Using vdW-DF-cx in SIESTA, we calculate the density of states near the Fermi level and mean nearest-neighbour distance for each of 17 crystals that contain germanium. The table shows the values.

| crystal | structure | DOS within 0.2 eV of the Fermi level (states/eV per atom) | mean nearest-neighbour distance (Å) |
|---|---|---|---|
| CuGeO2 | P4/nmm | 0.3 | 1.9784 |
| Si3Ge2C | I-4m2 | 0.1 | 2.2101 |
| Mo3Ge2Sn2C3 | P3m1 | 0.5 | 2.2404 |
| Ge5C | I-4m2 | 0.1 | 2.2988 |
| CuGeAsSe | R3m | 0.2 | 2.3992 |
| NiPtGe2 | P2_1/m | 0.4 | 2.4146 |
| NiPdIr2Ge4 | Pm | 0.2 | 2.4457 |
| TiPt3Si3Ge | Pm | 0.6 | 2.4693 |
| Ti3VSi2Ge2 | Pm | 0.5 | 2.4987 |
| VGe2Sn | P-4m2 | 0.7 | 2.5159 |
| Ge3Sn | P3m1 | 0.1 | 2.5468 |
| ZrHf3Si3Ge | Pm | 0.3 | 2.5912 |
| TaGe | P2_13 | 0.3 | 2.5991 |
| Mg2HfGeSe6 | R3 | 0.2 | 2.6308 |
| SiGe | NiAs type | 0.3 | 2.6368 |
| ScGeSbSe4 | R3m | 0.3 | 2.7145 |
| GeSn2 | fluorite | 0.4 | 3.0149 |

For these crystals, the density of states near the Fermi level tells us little about the mean nearest-neighbour distance: the two show no clear relation. Whether all of these crystals can be made lies outside what such calculations show, and some are known only on paper.